Crystals of space group Pmmm that contain ruthenium: lattice parameter a, formation energy and density of states near the Fermi level

Calculations with r2SCAN in the unnamed plane-wave code were carried out for 6 crystals of space group Pmmm that contain ruthenium, and the resulting lattice parameter a, formation energy and density of states near the Fermi level are tabulated below.

```
crystal	a (Å)	formation energy (eV/atom)	DOS within 0.2 eV of the Fermi level (states/eV per atom)
CuAgRu2	2.63	0.5471	1.145
PtRu3	2.69	0.0510	1.010
Al5Ru	3.00	-0.2717	0.372
Ti2NbRu4W	3.02	-0.4214	0.783
Ti2NbRu4Mo	3.03	-0.4261	0.779
Ti2TaNbRu4	3.09	-0.5814	0.687
```

The largest lattice parameter a in the table is found for Ti2TaNbRu4 (3.09 Å), the smallest for CuAgRu2 (2.63 Å). Reversing the order by formation energy gives exactly the order by lattice parameter a, for every crystal listed. Crystals that contain niobium, 3 in number, have a mean lattice parameter a of 3.05 Å. For the others the mean is 2.77 Å.